For 10 crystals that contain tellurium, the formation energy and band gap were computed with r2SCAN using GPAW 26.7.0, and the results are collected in the following table.

```
crystal             formation energy (eV/atom)  band gap (eV)
ZrSnTe4 (Cmmm)                         -0.4301           0.00
NbSbTe4 (Imma)                         -0.2793           0.00
CdGe2Te3 (P-3m1)                       -0.1304           0.00
AsTe (P6_3/mmc)                         0.3422           0.00
Mg2Ge2Te3Se2S (Cm)                     -0.4473           0.34
Ge8Te5Se3 (Cm)                         -0.0819           0.38
Zn3Cd3Te5S (P3m1)                      -0.5798           0.92
Pb4Te3S (C2/m)                         -0.5251           0.96
Zn5CdTe6 (Cm)                          -0.5589           1.61
Li2CdSiTe4 (I-42m)                     -0.6264           1.64
```

- The lowest formation energy was calculated for Li2CdSiTe4, -0.6264 eV/atom, whereas AsTe reaches the highest formation energy in the set, 0.3422 eV/atom.
- When the crystals are compared in pairs, the one with the higher formation energy usually has the smaller band gap.
- Compare Ge8Te5Se3 and ZrSnTe4: the formation energy is higher for Ge8Te5Se3 (-0.0819 eV/atom against -0.4301 eV/atom), whereas the band gap of Ge8Te5Se3 is larger (0.38 eV against 0.00 eV). This does not follow the tendency.
- Separating the 3 crystals that contain sulfur from the others gives mean formation energies of -0.5174 eV/atom and -0.2521 eV/atom, respectively.